We calculated surface energy, ionisation energy and band gap for 9 films that contain silicon with PBE in Quantum ESPRESSO, and the results are collected in the table below.

```
crystal         crystal structure    film  surface energy (J/m²)  ionisation energy (eV)  band gap (eV)
TiSiO4(100)                  Cmmm   6.3 Å                   0.35                   7.771            3.1
SiO2(100)                  C222_1   8.8 Å                   1.53                   7.153            2.8
Zr2SiSnO8(100)              I-4m2  10.2 Å                   0.58                   6.871            2.5
SiS2(110)                   I-42d  14.0 Å                   0.56                   6.775            2.5
ZrSiC2(11-20)              P6_3mc   6.6 Å                   1.14                   3.496            0.7
Si3SnC4(11-20)                R3m   6.4 Å                   2.07                   5.203            0.5
Si2GeC(11-20)                P3m1   7.1 Å                   0.77                   4.734            0.4
Si3C(11-20)                  P3m1   3.4 Å                   0.54                   4.603            0.2
TaSiC2(11-20)              P6_3mc   6.4 Å                   1.80                   4.210            0.2
```

Sorting by ionisation energy mostly sorts by band gap as well: crystals with a higher ionisation energy generally show a larger band gap. Si2GeC(11-20) and ZrSiC2(11-20) are a case where it does not hold. Si2GeC(11-20) has 4.734 eV for ionisation energy and ZrSiC2(11-20) has 3.496 eV, yet the band gap of Si2GeC(11-20) is smaller, at 0.4 eV against 0.7 eV.